For 8 crystals that contain germanium, we calculated the formation energy, volume per atom and density of states near the Fermi level with PBE, using GPAW, and collect the results here. Because PBE usually gives slightly larger volumes than measured, the densities here are likely slightly too low.

| crystal | formation energy (eV/atom) | volume per atom (Å³) | DOS within 0.2 eV of the Fermi level (states/eV per atom) |
|---|---|---|---|
| Ta2WSi4Ge2 (C2) | -0.279 | 14.9 | 0.31 |
| Ag2GePbS4 (C2/m) | -0.168 | 20.3 | 0.32 |
| SrRh2Ge2 (I4/mmm) | -0.773 | 19.5 | 0.32 |
| LaRhGe3 (I4mm) | -0.764 | 20.2 | 0.34 |
| Zr4AlGeC2 (P-6m2) | -0.805 | 17.0 | 0.37 |
| CoNiGe2 (Pmn2_1) | -0.274 | 13.5 | 0.39 |
| TiGe (NiAs type) | -0.417 | 18.1 | 0.46 |
| Ba3SiGe2Sn3 (R32) | -0.441 | 32.5 | 0.48 |

The largest volume per atom in the table belongs to Ba3SiGe2Sn3 (32.5 Å³), the smallest to CoNiGe2 (13.5 Å³). Comparing volume per atom with density of states near the Fermi level across the table reveals no clear pattern.